The table below lists 12 films that contain germanium with their mean nearest-neighbour distance, density of states near the Fermi level and work function, all calculated with PBEsol in GPAW.

```
crystal            crystal structure                    film  mean nearest-neighbour distance (Å)  DOS within 0.2 eV of the Fermi level (states/eV per atom)  work function (eV)
ZrGe(001)                  rock salt                  10.8 Å                               2.6662                                                      0.229               4.386
Ge3C(10-10)                   P6_3mc                   9.3 Å                               2.1063                                                      0.312               4.767
Pt2SiGe(100)                  Pmn2_1                   5.5 Å                               2.4112                                                      0.434               4.894
MoGe2(100)                      Pnma                  12.6 Å                               2.5739                                                      0.488               4.839
WSiGe(100)                      C2/m                  16.0 Å                               2.6126                                                      0.519               4.568
CoNiSiGe(100)                   P2_1                   9.0 Å                               2.3190                                                      0.534               4.631
Pt2Ge3(100)                     Pnma                   8.2 Å                               2.4632                                                      0.594               4.864
Ca2GeSn(010)                       –  9 Å, Ca at the surface                               2.8743                                                      0.663               3.488
TiNbGe4(110)                    F222                   8.6 Å                               2.5821                                                      0.674               4.147
W3Mo3Ge4P2(10-10)                  –   8 Å, P at the surface                               2.4786                                                      0.820               4.743
MnCoGe(11-20)               P6_3/mmc                   6.0 Å                               2.4103                                                      0.917               4.775
Ta2NbGe6(001)                   C222                   6.8 Å                               2.6473                                                      0.934               4.386
```

- There is a tendency for the mean nearest-neighbour distance to be smaller where the work function is larger.
- Compare MoGe2(100) with CoNiSiGe(100): at 4.839 eV against 4.631 eV, the work function of MoGe2(100) is larger, while its mean nearest-neighbour distance of 2.5739 Å is larger than the 2.3190 Å of CoNiSiGe(100).
- The extremes of the work function are Pt2SiGe(100) at 4.894 eV and Ca2GeSn(010) at 3.488 eV.